For 7 point defects in crystals that contain oxygen, I give the maximum shift of a host atom, defect formation energy and outward shift of the neighbours below. These are calculated values, obtained with MACE-MPA-0 as implemented in MACE.

| crystal | crystal structure | defect | max. shift of a host atom (Å) | defect formation energy (eV) | mean outward shift of neighbours (Å) |
|---|---|---|---|---|---|
| ScAlCO | P6_3mc | C vacancy, cell of 31 atoms | 0.065 | 2.18 | -0.1 |
| Al3GaO6 | R3 | Ga-on-Al antisite (site 2 of 3), cell of 40 atoms | 0.067 | 3.04 | 0.1 |
| YNbO4 | P2/c | O vacancy (4-fold site), cell of 23 atoms | 0.111 | 5.50 | 0.1 |
| ZrHf3O8 | I-42m | O vacancy (10-fold site), cell of 23 atoms | 0.179 | 5.78 | 0.0 |
| Ba2SrP2O8 | R-3m | Ba vacancy, cell of 25 atoms | 0.287 | 8.08 | 0.0 |
| TiO2 | I4_1/amd | O vacancy, cell of 29 atoms | 0.295 | 4.71 | 0.3 |
| ScAl3O6 | R3 | Al vacancy (site 1 of 3), cell of 39 atoms | 0.386 | 11.46 | 0.2 |

Crystals with a larger maximum shift of a host atom mostly have a larger outward shift of the neighbours as well, though not in every case. The O vacancy in ZrHf3O8 and the Ga-on-Al antisite in Al3GaO6 do not fit the tendency. With 0.179 Å against 0.067 Å, the O vacancy in ZrHf3O8 has the larger maximum shift of a host atom, while its outward shift of the neighbours of 0.0 Å is smaller than the 0.1 Å of the Ga-on-Al antisite in Al3GaO6. The tendency also fails for the Ba vacancy in Ba2SrP2O8 and the O vacancy in YNbO4. I get 0.287 Å and 0.111 Å for the maximum shift of a host atom, so the Ba vacancy in Ba2SrP2O8 has the larger maximum shift of a host atom, but I get 0.0 Å and 0.1 Å for the outward shift of the neighbours, so its outward shift of the neighbours is smaller. The O vacancy in TiO2 has the largest outward shift of the neighbours here (0.3 Å), while the C vacancy in ScAlCO has the smallest (-0.1 Å). The defects are neutral, and their energies are for atoms exchanged with the pure elements.